### Calculated maximum shift of a host atom and defect formation energy of point defects in crystals that contain aluminium

The following maximum shift of a host atom and defect formation energy of 11 point defects in crystals that contain aluminium come from calculations I ran in MACE 0.3.16 with MACE-MPA-0.

```
crystal    crystal structure                                                                        defect  max. shift of a host atom (Å)  defect formation energy (eV)
AlGaB2N4                P3m1                                     N vacancy (next to 4 B), cell of 31 atoms                            0.5                           3.6
YAlO3                   Pnma                                            Al-on-Y antisite, cell of 40 atoms                            0.5                           3.4
AlGaPN                  Pmm2                                            Ga-on-P antisite, cell of 32 atoms                            0.3                           1.5
AlPO4                    I-4    Cu interstitial, −1.5% biaxial strain in the (001) plane, cell of 49 atoms                            0.2                           2.1
Al2AsP                  R-3m                                                  Al vacancy, cell of 51 atoms                            0.2                           1.6
AlInCu2O4               R-3m                                             Li interstitial, cell of 33 atoms                            0.3                          -0.5
BaAlAgH6               F-43m                                                  Al vacancy, cell of 35 atoms                            0.4                           1.5
MnAlGe                P4/nmm                                           Al-on-Mn antisite, cell of 24 atoms                            0.1                           0.8
ScAl                    R-3m  Sc-on-Al antisite, +4.5% biaxial strain in the (111) plane, cell of 32 atoms                            0.1                           0.0
Sc4AlN5                 C2/m                                              N interstitial, cell of 31 atoms                            0.9                           3.1
Al4GaSb5                  Cm                                             Ga interstitial, cell of 31 atoms                            0.1                           1.2
```

At the top end of defect formation energy is the N vacancy in AlGaB2N4 with 3.6 eV. At the bottom end is the Li interstitial in AlInCu2O4 with -0.5 eV. Where the maximum shift of a host atom is larger, the defect formation energy tends to be higher too. The tendency does not hold for the Li interstitial in AlInCu2O4 and the Ga interstitial in Al4GaSb5. Although the Li interstitial in AlInCu2O4 has the larger maximum shift of a host atom, 0.3 Å compared with 0.1 Å, its defect formation energy of -0.5 eV is lower than the 1.2 eV of the Ga interstitial in Al4GaSb5. The 3 crystals that contain nitrogen have a mean defect formation energy of 2.7 eV, against 1.3 eV for the others. I treat the defects as neutral and give their energies for atoms exchanged with the pure elements.